Films that contain silicon: density of states near the Fermi level and surface energy

These are my LDA results from Quantum ESPRESSO for 13 films that contain silicon, listing the density of states near the Fermi level and surface energy of each.

\begin{tabular}{lrrrr}
\hline
crystal & crystal structure & film & DOS within 0.2 eV of the Fermi level (states/eV per atom) & surface energy (J/m²) \\
\hline
BaSi2(11-20) & P6/mmm & 4.1 Å & 0.4 & 0.746 \\
TiTaSi4(100) & Pmma & 7.1 Å & 0.4 & 1.771 \\
PdSi(001) & Pnma & 9.1 Å & 0.5 & 1.915 \\
TiMoSi4(110) & F222 & 8.0 Å & 0.5 & 2.711 \\
Co2NiSi6(11-20) & P-3m1 & 5.6 Å & 0.5 & 1.994 \\
HfSi(001) & Pnma & 10.3 Å & 0.6 & 2.710 \\
PdPtSi2(010) & Pmn2\_1 & 5.5 Å & 0.7 & 1.920 \\
TiVSi4(010) & Amm2 & 5.1 Å & 0.7 & 2.272 \\
TiSi(001) & Pnma & 12.3 Å & 0.8 & 2.867 \\
MnCoSi(010) & Pnma & 7.1 Å & 0.8 & 2.998 \\
Hf2Si(101) & I4/mcm & 6.0 Å & 0.9 & 2.499 \\
Ru5Si3(100) & Pbam & 5.2 Å & 1.0 & 2.895 \\
TiVCo2Si2(010) & P2\_1/m & 5.4 Å & 1.2 & 3.193 \\
\hline
\end{tabular}

The surface energy ranges from 0.746 J/m² for BaSi2(11-20) up to 3.193 J/m² for TiVCo2Si2(010). I see a tendency for a higher density of states near the Fermi level to come with a higher surface energy, with a few entries that don't follow it. One case that doesn't fit is PdPtSi2(010) compared with TiMoSi4(110). The density of states near the Fermi level of PdPtSi2(010) is 0.7 states/eV per atom and that of TiMoSi4(110) is 0.5 states/eV per atom, but the surface energy of PdPtSi2(010) (1.920 J/m²) is lower than the 2.711 J/m² of TiMoSi4(110).